# Calculated values of electron affinity, mean nearest-neighbour distance, band gap and surface energy for films with (11-20) faces that contain oxygen

The table lists the electron affinity, mean nearest-neighbour distance, band gap and surface energy of 7 films with (11-20) faces that contain oxygen, which we calculate with PBEsol in Quantum ESPRESSO 7.5.

| crystal | crystal structure | film | electron affinity (eV) | mean nearest-neighbour distance (Å) | band gap (eV) | surface energy (J/m²) |
|---|---|---|---|---|---|---|
| NaNbO3(11-20) | R3c | 8.2 Å | 4.3 | 1.95 | 2.835 | 1.027 |
| WO3(11-20) | P6/mmm | 12.3 Å | 6.3 | 1.82 | 0.177 | 1.351 |
| MgZn2O3(11-20) | P3m1 | 6.5 Å | 3.9 | 1.90 | 1.848 | 1.151 |
| AlInCdO4(11-20) | R3m | 5.0 Å | 4.7 | 1.94 | 1.001 | 1.089 |
| SrCa3O4(11-20) | R-3m | 8.6 Å | 1.4 | 2.31 | 1.975 | 1.475 |
| ZnCdO2(11-20) | P3m1 | 8.4 Å | 5.0 | 1.98 | 0.747 | 0.740 |
| Al2O3(11-20) | R3m | 7.6 Å | 3.5 | 1.80 | 3.210 | 1.659 |

In most cases, a larger band gap goes with a smaller electron affinity. NaNbO3(11-20) and MgZn2O3(11-20) go against this tendency. The band gap of NaNbO3(11-20) is larger (2.835 eV against 1.848 eV), yet its electron affinity is larger (4.3 eV against 3.9 eV). SrCa3O4(11-20) gives the smallest electron affinity we find in this table, 1.4 eV, while WO3(11-20) gives the largest electron affinity, 6.3 eV.